## Densities of states near the Fermi level in a set of crystals that contain silicon

This table collects PBE+rVV10L results for the densities of states near the Fermi level of 12 crystals that contain silicon. I performed the calculations with VASP. The geometries come from an earlier relaxation with PBEsol, not from the method used for the properties. The mean atomic mass in the table is not a result of the calculations but follows directly from each formula.

| crystal | mean atomic mass (u) | DOS within 0.2 eV of the Fermi level (states/eV per atom) |
|---|---|---|
| CoNiSi4 (P4/mmm) | 38.3 | 0.19 |
| Si5Sn (R32) | 43.2 | 0.43 |
| NiSi (Pnma) | 43.4 | 0.26 |
| TiPdSi2 (P2_1/m) | 52.6 | 0.33 |
| CoNi3Si2Ge2 (P4mm) | 54.6 | 0.22 |
| CoPdSi2 (P2_1) | 55.4 | 0.42 |
| HfVSi2 (P2_1/m) | 71.4 | 0.59 |
| TiPtSi2 (Pmn2_1) | 74.8 | 0.35 |
| ZrTaSi2 (Pmc2_1) | 82.1 | 0.42 |
| HfTaSi2 (P2_1/m) | 103.9 | 0.41 |
| SiGe4Pb3 (P3m1) | 117.5 | 0.15 |
| TlPt5Si (P4/mmm) | 172.6 | 0.46 |

Of all entries, HfVSi2 has the highest density of states near the Fermi level (0.59 states/eV per atom) and SiGe4Pb3 the lowest (0.15 states/eV per atom). Sorting the crystals by mean atomic mass reveals no clear pattern in the density of states near the Fermi level.